Here we report the mean nearest-neighbour distance and work function for 10 films with (110) faces, all calculated with PBE using the unnamed plane-wave code.

```
crystal,crystal structure,film,mean nearest-neighbour distance (Å),work function (eV)
Ni2PdPt(110),Pmmm,6.5 Å,2.59,5.1
FeCoPd2(110),Pmmm,8.7 Å,2.54,4.8
TiTa3(110),Fm-3m,4.7 Å,2.66,4.4
Ti3CoPd2Ge3(110),Amm2,5.3 Å,2.45,4.3
Ni2Cu2Ag2SnSb(110),–,"9 Å, Sb at the surface",2.61,4.3
IrSn4(110),Ccce,8.5 Å,2.69,4.2
Li2PtSb(110),F-43m,9.0 Å,2.63,4.0
LaAs(110),rock salt,11.0 Å,3.02,3.3
Y2ZnPt(110),P4/mmm,5.0 Å,2.86,3.3
CeS(110),–,"10 Å, Ce at the surface",2.80,2.4
```

LaAs(110) has the largest mean nearest-neighbour distance in the table, at 3.02 Å, and Ti3CoPd2Ge3(110) has the smallest, at 2.45 Å. Crystals with a larger mean nearest-neighbour distance mostly have a smaller work function. Ni2PdPt(110) and Ti3CoPd2Ge3(110) run against this tendency: Ni2PdPt(110) has the larger mean nearest-neighbour distance (2.59 Å against 2.45 Å), yet its work function is larger (5.1 eV against 4.3 eV).